### Calculated bulk modulus and elastic constant C44 of crystals that contain oxygen

For 9 crystals that contain oxygen, the table gives the bulk modulus and elastic constant C44. The calculations used MACE-MPA-0 as implemented in MACE.

| crystal | structure | bulk modulus (GPa) | C44 (GPa) |
|---|---|---|---|
| Ag2O | Pn-3m | 60.7 | 4 |
| MgMnCdO3 | P3m1 | 84.2 | 19 |
| YSbO4 | I4_1/amd | 117.0 | 46 |
| Sr2TiMnO6 | P4/mmm | 142.8 | 97 |
| LiAgSb2O6 | R32 | 144.7 | 21 |
| Sc2ZnSnO6 | P-6m2 | 145.8 | 57 |
| Gd2AlGaO6 | R3 | 158.3 | 61 |
| MoTe2O9 | P-3m1 | 159.3 | 160 |
| LaNbAlPbO6 | F-43m | 190.7 | 50 |

Of all entries, MoTe2O9 has the highest elastic constant C44 (160 GPa). Ag2O has the lowest (4 GPa). There is a tendency for the bulk modulus to increase with the elastic constant C44. The tendency does not hold for Sr2TiMnO6 and LaNbAlPbO6. Although the elastic constant C44 of Sr2TiMnO6 is higher (97 GPa against 50 GPa), its bulk modulus is lower (142.8 GPa against 190.7 GPa).